Calculated gap between filled and empty levels, distance to the site's neighbours and change in volume per atom for point defects in crystals that contain silicon

We calculated the gap between filled and empty levels, distance to the site's neighbours and change in volume per atom of 10 point defects in crystals that contain silicon. The method was HSE06. The program was the unnamed code. The results are collected in the table below.

```
crystal,crystal structure,defect,gap between filled and empty levels (eV),mean distance to neighbours (Å),change in volume (%)
WSi2,P6_222,16.7% Sn,0.173,2.717,7.825
Ag2HgSiTe2Se2,C2,"Au-doped, cell of 32 atoms",0.000,2.699,-0.973
Si,Cmcm,"Bi-doped, cell of 60 atoms",0.000,2.653,1.101
Si6Ge3Sn,Imm2,"P-doped, cell of 30 atoms",0.000,2.360,-0.790
MgSiO3,Pnma,"S-doped, cell of 40 atoms",6.010,2.189,4.481
Y2Si2O7,C2/m,16.7% Sc,6.668,2.129,-2.277
SiC,R3m,14.3% Sb,0.000,2.129,6.759
BeSiN2,Pna2_1,"S-doped, cell of 64 atoms",2.057,2.084,1.973
SrSiO3,cubic perovskite,"H-doped, cell of 40 atoms",1.471,1.951,1.690
SiO2,I-42d,6.25% Li,0.311,1.832,2.541
```

Let us start with the change in volume per atom. WSi2 with 16.7% Sn has the largest change in volume per atom in the table, at 7.825 %. Y2Si2O7 with 16.7% Sc has the smallest, at -2.277 %. Sorting the crystals by distance to the site's neighbours does not sort them by change in volume per atom. No clear link between the two appears here. Compare WSi2 with 16.7% Sn and Au-doped Ag2HgSiTe2Se2. Their distance to the site's neighbours is almost the same, 2.717 Å and 2.699 Å. Their change in volume per atom is clearly different, 7.825 % and -0.973 %.